## Comparison of sheets that contain tellurium by energy above the bulk, density of states near the Fermi level and layer spacing

This entry collects 16 sheets that contain tellurium. For each one, the energy above the bulk, density of states near the Fermi level and layer spacing were calculated with rVV10, and the runs were done in the unnamed plane-wave code.

| crystal | form | energy above the bulk (J/m²) | DOS within 0.2 eV of the Fermi level (states/eV per atom) | layer spacing (Å) |
|---|---|---|---|---|
| VNi3Te8 | 2 layers | 0.600 | 0.61 | 5.740 |
| Hf2Te3S | 3 layers | 0.342 | 0.20 | 6.957 |
| CrTe2 | 3 layers | 0.623 | 0.57 | 6.257 |
| TaTeS | 4 layers | 0.486 | 0.96 | 6.613 |
| CuTe | 2 layers | 0.430 | 0.41 | 7.148 |
| Ta5Te2 | 2 layers | 0.587 | 0.66 | 12.719 |
| MgTiSnTe4 | 2 layers | 0.462 | 0.51 | 14.207 |
| Zr2Te3Se | 2 layers | 0.434 | 0.21 | 6.711 |
| Ti2Te2C | 3 layers | 0.474 | 0.94 | 6.647 |
| MgSiTe3 | 3 layers | 0.388 | 0.48 | 10.312 |
| ZrHfTeS3 | 3 layers | 0.367 | 0.12 | 6.288 |
| Ge2Te3 | 4 layers | 0.455 | 0.49 | 7.039 |
| Sn2TeSeS2 | 2 layers | 0.389 | 0.25 | 6.248 |
| Si2Te | 2 layers | 0.434 | 0.15 | 10.152 |
| B2TeC | 2 layers | 0.691 | 0.25 | 6.202 |
| NbWTe4 | 3 layers | 0.487 | 0.55 | 7.006 |

There is a general tendency for a higher energy above the bulk to go with a higher density of states near the Fermi level. Do not expect it to hold for every pair. B2TeC runs against this trend. Its energy above the bulk is higher than that of Ti2Te2C (0.691 J/m² against 0.474 J/m²), yet its density of states near the Fermi level is lower (0.25 states/eV per atom against 0.94 states/eV per atom). TaTeS and NbWTe4 have nearly the same energy above the bulk (0.486 J/m² and 0.487 J/m²), but their densities of states near the Fermi level differ clearly: 0.96 states/eV per atom against 0.55 states/eV per atom. Of all entries, TaTeS has the highest density of states near the Fermi level (0.96 states/eV per atom) and ZrHfTeS3 has the lowest density of states near the Fermi level (0.12 states/eV per atom).